Fermi velocities across crystals that contain oxygen

The numbers in this table are calculated, not measured: Fermi velocities for 16 crystals that contain oxygen, from PBEsol runs in FLEUR MaX-R8.1. All geometries had been relaxed with PBE before this step. For the mean atomic mass, the formula is all we need, so it isn't a result of the calculations.

<table>
<tr><th>crystal</th><th>structure</th><th>mean Fermi velocity (×10⁵ m/s)</th><th>mean atomic mass (u)</th></tr>
<tr><td>AgHgO</td><td>P4/mmm</td><td>5.3</td><td>108.15</td></tr>
<tr><td>TbO</td><td>rock salt</td><td>0.8</td><td>87.46</td></tr>
<tr><td>CoPtSeO</td><td>R3m</td><td>3.0</td><td>87.25</td></tr>
<tr><td>EuO</td><td>rock salt</td><td>1.4</td><td>83.98</td></tr>
<tr><td>Ag2O</td><td>CdI2 type</td><td>3.6</td><td>77.25</td></tr>
<tr><td>In2CO</td><td>P4/mmm</td><td>8.0</td><td>64.41</td></tr>
<tr><td>Mn2TeO</td><td>P3m1</td><td>2.6</td><td>63.37</td></tr>
<tr><td>Nb2CO</td><td>P3m1</td><td>2.8</td><td>53.46</td></tr>
<tr><td>CoPdO2</td><td>R-3m</td><td>4.2</td><td>49.34</td></tr>
<tr><td>LiInO</td><td>P4/mmm</td><td>7.5</td><td>45.92</td></tr>
<tr><td>CaCuSO</td><td>Pmmm</td><td>5.8</td><td>37.92</td></tr>
<tr><td>CaNiSO</td><td>Pmmm</td><td>3.6</td><td>36.71</td></tr>
<tr><td>TiCrO2</td><td>P-3m1</td><td>1.8</td><td>32.97</td></tr>
<tr><td>TiO</td><td>rock salt</td><td>5.4</td><td>31.93</td></tr>
<tr><td>VO2</td><td>fluorite</td><td>1.4</td><td>27.65</td></tr>
<tr><td>BeNiO2</td><td>P3m1</td><td>1.2</td><td>24.93</td></tr>
</table>

Fermi velocity and mean atomic mass look unrelated in this set, at least as far as we can tell from the table.